Results for indium-doped crystals: substitution energy and distance to the site's neighbours

Listed below are 9 indium-doped crystals together with their substitution energy and distance to the site's neighbours. These quantities were computed with PBEsol, and the calculations were run in VASP 6.6.1.

| crystal | crystal structure | defect | substitution energy (eV) | mean distance to neighbours (Å) |
|---|---|---|---|---|
| Si6GeSn | P-42m | In-doped, cell of 32 atoms | 0.68 | 2.513 |
| La4Sb3 | I-43d | In-doped, cell of 28 atoms | 1.77 | 3.346 |
| SiGeO4 | Cmmm | In-doped, cell of 24 atoms | 3.36 | 2.070 |
| MgZnO2 | P4/mmm | In-doped, cell of 32 atoms | 4.51 | 2.202 |
| MgScGaO4 | R3m | In-doped, cell of 28 atoms | 4.18 | 2.082 |
| Sr2CuAsO6 | Fm-3m | In-doped, cell of 40 atoms | 2.27 | 2.062 |
| Ge2SiN4 | spinel | In-doped, cell of 28 atoms | 2.94 | 2.147 |
| GaAlAs2 | P-4m2 | In-doped, cell of 32 atoms | 0.30 | 2.604 |
| ZrSiC2 | R3m | In-doped, cell of 28 atoms | 1.89 | 2.295 |

The distance to the site's neighbours and the substitution energy vary largely in opposite directions: a larger distance to the site's neighbours usually coincides with a lower substitution energy. One deviation concerns In-doped MgZnO2 and In-doped Sr2CuAsO6. The distance to the site's neighbours is larger for In-doped MgZnO2, at 2.202 Å against 2.062 Å, but the substitution energy of In-doped MgZnO2, 4.51 eV, is higher than that of In-doped Sr2CuAsO6, 2.27 eV. Although the distance to the site's neighbours of In-doped MgScGaO4 (2.082 Å) is close to that of In-doped Sr2CuAsO6 (2.062 Å), the two crystals differ markedly in substitution energy: 4.18 eV against 2.27 eV. A comparison of averages gives a mean distance to the site's neighbours of 2.104 Å for the 4 crystals that contain oxygen, against 2.581 Å for all other entries. The largest distance to the site's neighbours in the table belongs to In-doped La4Sb3, with 3.346 Å. The smallest distance to the site's neighbours is that of In-doped Sr2CuAsO6, with 2.062 Å. The defect energies apply to neutral defects and are referenced to atoms exchanged with the pure elements.